**Calculated maximum shift of a host atom, defect formation energy, density of states near the Fermi level and outward shift of the neighbours for a set of point defects in crystals that contain germanium**

Gathered in the table are 10 point defects in crystals that contain germanium, together with their maximum shift of a host atom, defect formation energy, density of states near the Fermi level and outward shift of the neighbours as calculated with VASP using PBEsol.

```
crystal      crystal structure                                             defect  max. shift of a host atom (Å)  defect formation energy (eV)  DOS within 0.4 eV of the Fermi level (states/eV per atom)  mean outward shift of neighbours (Å)
CoNiGe4                   R-3m                Ge-on-Co antisite, cell of 24 atoms                           0.17                         2.200                                                       0.38                                 0.158
W3MoSi7Ge                   Cm         Si vacancy (site 7 of 7), cell of 35 atoms                           0.14                         2.918                                                       0.31                                −0.029
Si4Ge3Sn2C3               Pmm2                 C-on-Sn antisite, cell of 24 atoms                           0.56                         3.549                                                       0.11                                −0.552
NiRuGe4                   R-3m                       Ru vacancy, cell of 23 atoms                           0.15                         0.915                                                       0.48                                −0.068
ZnGeAsP                    R3m                       Zn vacancy, cell of 27 atoms                           0.25                         2.464                                                       0.20                                −0.234
Si3Ge5Sn2                  R3m         Ge vacancy (site 5 of 5), cell of 29 atoms                           2.17                         1.163                                                       0.25                                −0.520
Pd4SiGe                    P-6  Ge-on-Si antisite (site 2 of 2), cell of 36 atoms                           0.06                         0.740                                                       0.22                                 0.044
Ti5Ge3                P6_3/mcm                       Ge vacancy, cell of 31 atoms                           0.17                         4.161                                                       0.87                                −0.020
Mn3Ge               Cu3Au type                       Mn vacancy, cell of 31 atoms                           0.03                         1.560                                                       1.13                                −0.016
Si3Ge2C                   P3m1  Ge-on-Si antisite (next to 1 C), cell of 24 atoms                           0.06                         0.456                                                       0.14                                 0.051
```

At one end of the range of maximum shifts of a host atom stands the Ge vacancy in Si3Ge5Sn2 with 2.17 Å, at the other the Mn vacancy in Mn3Ge with 0.03 Å. Taken together, the entries show the maximum shift of a host atom falling as the outward shift of the neighbours grows in most cases, so that a larger outward shift of the neighbours mostly goes with a smaller maximum shift of a host atom. One departure from the trend concerns the Ge-on-Co antisite in CoNiGe4 and the Mn vacancy in Mn3Ge. Although the outward shift of the neighbours of the Ge-on-Co antisite in CoNiGe4 is larger, at 0.158 Å compared with −0.016 Å, its maximum shift of a host atom is larger, 0.17 Å against 0.03 Å. The energies of the defects, all of which are neutral, are given for the exchange of atoms with the pure elements.